The following table gives calculated values of change in volume per atom and distance to the site's neighbours for 11 point defects in crystals that contain gallium. All calculations used PBE and were run in the unnamed plane-wave code.

```
crystal	crystal structure	defect	change in volume (%)	mean distance to neighbours (Å)
LuGaIn2O6	R3	Cl-doped, cell of 40 atoms	3.6	2.54
GaInCu2O4	P-3m1	6.25% Cl	3.5	2.19
GaCuS2	Cm	I-doped, −1% biaxial strain in the (10-10) plane, cell of 32 atoms	3.1	2.74
Ga2O3	Ia-3	F-doped, cell of 40 atoms	2.0	2.20
Al2Ga5As6P	R3m	Si-doped, cell of 42 atoms	0.4	2.43
GaB5As6	Cm	Se-doped, cell of 36 atoms	0.3	2.16
AlGaPN	P3m1	12.5% O, +0.8% biaxial strain in the (0001) plane	-0.1	2.17
Al2Ga2InSb5	R3m	Sn-doped, cell of 40 atoms	-0.1	2.67
GaInSbP	R3m	Ti-doped, cell of 28 atoms	-0.3	2.55
Al3Ga2	C2/m	Zn-doped, cell of 40 atoms	-0.4	2.88
AlGa2AsP2	P3m1	C-doped, cell of 24 atoms	-5.2	2.04
```

Of all entries, Cl-doped LuGaIn2O6 has the largest change in volume per atom (3.6 %) and C-doped AlGa2AsP2 the smallest (-5.2 %). Knowing the distance to the site's neighbours of a crystal in this table says little about its change in volume per atom.